### Crystals of the CsCl type: elastic constant C11, longitudinal speed of sound, lattice parameter a and transverse speed of sound

The table lists the elastic constant C11, longitudinal speed of sound, lattice parameter a and transverse speed of sound of 10 crystals of the CsCl type, which we calculate with SevenNet-0 in SevenNet 0.13.0.

| crystal | C11 (GPa) | longitudinal speed of sound (km/s) | a (Å) | transverse speed of sound (km/s) |
|---|---|---|---|---|
| AlCo | 251 | 6.910 | 2.855 | 3.49 |
| AlNi | 190 | 6.086 | 2.886 | 2.44 |
| AlRh | 257 | 5.903 | 3.004 | 2.58 |
| AlIr | 258 | 4.573 | 3.018 | 1.51 |
| NbMo | 283 | 5.437 | 3.241 | 1.96 |
| InRh | 186 | 4.436 | 3.242 | 1.90 |
| HfRu | 232 | 4.189 | 3.247 | 1.42 |
| LuIr | 177 | 3.455 | 3.355 | 1.39 |
| YZn | 88 | 3.966 | 3.581 | 1.91 |
| GdAg | 77 | 3.062 | 3.683 | 1.24 |

The transverse speed of sound reaches its maximum for AlCo (3.49 km/s) and its minimum for GdAg (1.24 km/s). Where the longitudinal speed of sound is higher, the transverse speed of sound is usually higher too. One exception involves AlIr and YZn. The longitudinal speed of sound of AlIr is higher (4.573 km/s against 3.966 km/s), but its transverse speed of sound is lower (1.51 km/s against 1.91 km/s). Replacing the element by the next one down its group, as in AlCo 3.49 km/s, AlRh 2.58 km/s, AlIr 1.51 km/s, decreases the transverse speed of sound each time.